### A table of volume per atom, longitudinal speed of sound and transverse speed of sound for crystals that contain silicon

We calculated the volume per atom, longitudinal speed of sound and transverse speed of sound of 11 crystals that contain silicon with PET-OMat-S+D3(BJ), using UPET. The table shows the results.

| crystal | structure | volume per atom (Å³) | longitudinal speed of sound (km/s) | transverse speed of sound (km/s) |
|---|---|---|---|---|
| Si3SnC4 | P-43m | 11.5 | 9.3 | 5.79 |
| Si5SnN8 | Pm | 11.3 | 8.5 | 4.68 |
| MgSiP2 | I-42d | 20.4 | 7.2 | 3.74 |
| Si3Sn3N8 | C2 | 12.2 | 7.1 | 3.73 |
| Zr3HfSi4S4 | I4mm | 16.4 | 6.8 | 4.19 |
| AgSi2P3 | Imm2 | 19.0 | 6.2 | 3.21 |
| Hf3Si3N8 | R3 | 11.6 | 5.9 | 3.28 |
| SrCa2MgSi2 | Pmc2_1 | 25.5 | 5.2 | 3.14 |
| ZrPtSi | half-Heusler | 18.6 | 5.1 | 2.65 |
| Cu2HgSiTe4 | Ama2 | 27.5 | 3.5 | 1.71 |
| Cu2HgSiTe4 | Aem2 | 27.5 | 3.5 | 1.70 |

As a tendency, the transverse speed of sound increases with the longitudinal speed of sound, so crystals with a higher longitudinal speed of sound mostly show a higher transverse speed of sound. An exception is MgSiP2, whose longitudinal speed of sound of 7.2 km/s is higher than that of Zr3HfSi4S4 (6.8 km/s), while its transverse speed of sound, 3.74 km/s, is lower than that of Zr3HfSi4S4, 4.19 km/s.